For 10 crystals of two elements, the table gives the density and volume per atom. These are calculated values, obtained with PBE+SOC in VASP. The column with the mean atomic mass needs no calculation, since it follows from the formula.

```
crystal    structure  density (g/cm³)  mean atomic mass (u)  volume per atom (Å³)
HgS      zinc blende            7.205                   116                 26.81
GdO      zinc blende            7.362                    87                 19.54
BaS        rock salt            4.181                    85                 33.64
PbO2        fluorite           10.036                    80                 13.19
CsH         P6_3/mmc            2.836                    67                 39.20
RuSi       CsCl type            8.430                    65                 12.72
SrCl2       fluorite            3.006                    53                 29.19
KZn        CsCl type            2.328                    52                 37.26
SrAl3     Cu3Au type            3.126                    42                 22.38
TiS2              Cm            2.850                    37                 21.75
```

The density spans from 2.328 g/cm³ for KZn to 10.036 g/cm³ for PbO2. As a rule, the density is lower where the volume per atom is larger, with some exceptions. The trend does not hold for BaS and TiS2. With 33.64 Å³ against 21.75 Å³, BaS has the larger volume per atom, and still its density, at 4.181 g/cm³, is higher than that of TiS2, at 2.850 g/cm³. The higher density of BaS comes from the mass of its atoms. Their average is 85 u, against 37 u for TiS2, which more than makes up for the larger volume per atom of BaS.